**Results for point defects in crystals that contain aluminium: distance to the site's neighbours and change in volume per atom**

This table gives calculated values of the distance to the site's neighbours and change in volume per atom for 9 point defects in crystals that contain aluminium. All calculations were carried out with r2SCAN in VASP 6.6.1.

| crystal | crystal structure | defect | mean distance to neighbours (Å) | change in volume (%) |
|---|---|---|---|---|
| Zn3Al5 | P2/m | 16.7% Mg | 2.8434 | 2.60 |
| Al2GaSb3 | P3m1 | 25% Hg | 2.8006 | 1.94 |
| Al2O3 | R-3c | 16.7% Br | 2.6881 | 32.66 |
| Al4In4AsP7 | P2 | Sn-doped, cell of 32 atoms | 2.6809 | 2.12 |
| AlIr | CsCl type | 12.5% Ge | 2.5959 | 0.99 |
| AlNi | CsCl type | 6.25% Zn | 2.4995 | 0.02 |
| BaAlSi | P-6m2 | 12.5% Ga | 2.4949 | 0.93 |
| Al3AsP2 | P3m1 | Si-doped, cell of 24 atoms | 2.4368 | 0.15 |
| Al2In2AsN3 | Pm | 8.33% O | 1.8095 | 0.92 |

At the top of the range for change in volume per atom is Al2O3 with 16.7% Br, with 32.66 %. At the bottom is AlNi with 6.25% Zn, with 0.02 %. If the crystals are compared in pairs, the one with the larger change in volume per atom usually also has the larger distance to the site's neighbours. The trend does not hold everywhere. Compare Al2In2AsN3 with 8.33% O and AlNi with 6.25% Zn, with a change in volume per atom of 0.92 % and 0.02 % respectively. Although Al2In2AsN3 with 8.33% O has the larger change in volume per atom, its distance to the site's neighbours of 1.8095 Å is smaller than the 2.4995 Å found for AlNi with 6.25% Zn. A similar change in volume per atom does not imply a similar distance to the site's neighbours. For BaAlSi with 12.5% Ga and Al2In2AsN3 with 8.33% O the changes in volume per atom are 0.93 % and 0.92 %, whereas the distances to the site's neighbours are 2.4949 Å and 1.8095 Å.